For 10 oxygen interstitials in crystals that contain sulfur, we calculated the maximum shift of a host atom and defect formation energy. The calculations used PBE and were carried out in VASP.

```
crystal     crystal structure                            defect  max. shift of a host atom (Å)  defect formation energy (eV)
Hg2SeS                   P3m1  O interstitial, cell of 37 atoms                            0.7                          -0.2
Na2SO4                   Fddd  O interstitial, cell of 29 atoms                            0.7                           2.2
KInS2                    R-3m  O interstitial, cell of 29 atoms                            0.3                          -1.0
CsLiSO4                  P6_3  O interstitial, cell of 29 atoms                            0.8                           1.9
ZnS                       R3m  O interstitial, cell of 25 atoms                            0.4                           0.3
CrAuS2                   R-3m  O interstitial, cell of 29 atoms                            0.5                           1.0
Cr2HgS4                spinel  O interstitial, cell of 29 atoms                            0.6                          -0.5
Hf2S                 P6_3/mmc  O interstitial, cell of 25 atoms                            0.1                          -4.9
In5CuSe4S4               Cmm2  O interstitial, cell of 29 atoms                            0.4                          -0.3
MnS                     I-4m2  O interstitial, cell of 33 atoms                            0.3                          -1.4
```

There is a clear tendency here. The maximum shift of a host atom is usually larger when the defect formation energy is higher. Compare the O interstitial in ZnS with the O interstitial in Cr2HgS4. The defect formation energy is 0.3 eV for the O interstitial in ZnS and -0.5 eV for the O interstitial in Cr2HgS4. The maximum shift of a host atom is 0.4 Å for the O interstitial in ZnS and 0.6 Å for the O interstitial in Cr2HgS4. So the O interstitial in ZnS has the higher defect formation energy but the smaller maximum shift of a host atom. The maximum shift of a host atom is largest for the O interstitial in CsLiSO4 (0.8 Å) and smallest for the O interstitial in Hf2S (0.1 Å). The defects are all neutral. Their energies are given for atoms exchanged with the pure elements.